**Calculated mean nearest-neighbour distance and lattice parameter c of crystals of space group Pmc2_1 that contain silicon**

Below are the mean nearest-neighbour distance and lattice parameter c of 9 crystals of space group Pmc2_1 that contain silicon. All values come from PBEsol calculations run in Quantum ESPRESSO 7.5.

```
crystal     mean nearest-neighbour distance (Å)  c (Å)
ZrTiSi2                                   2.528  6.736
ZrNbSi2                                   2.535  6.711
HfTiSi2                                   2.517  6.676
HfTi3Si4                                  2.485  6.570
ZrIr2MoSi2                                2.471  6.382
TiNi2MoSi2                                2.358  6.043
VIrSi2                                    2.344  5.965
TiCo2NiSi2                                2.286  5.908
Pt2MoSi3                                  2.432  5.463
```

The largest lattice parameter c in the table belongs to ZrTiSi2, at 6.736 Å, and the smallest to Pt2MoSi3, at 5.463 Å. Where the mean nearest-neighbour distance is larger, the lattice parameter c is mostly larger too.

Compare Pt2MoSi3 and VIrSi2: the mean nearest-neighbour distance is 2.432 Å for Pt2MoSi3 and 2.344 Å for VIrSi2, while the lattice parameter c is 5.463 Å and 5.965 Å. So the crystal with the larger mean nearest-neighbour distance here has the smaller lattice parameter c. Splitting the table gives a mean lattice parameter c of 6.610 Å for the 3 crystals that contain zirconium and 6.104 Å for all others.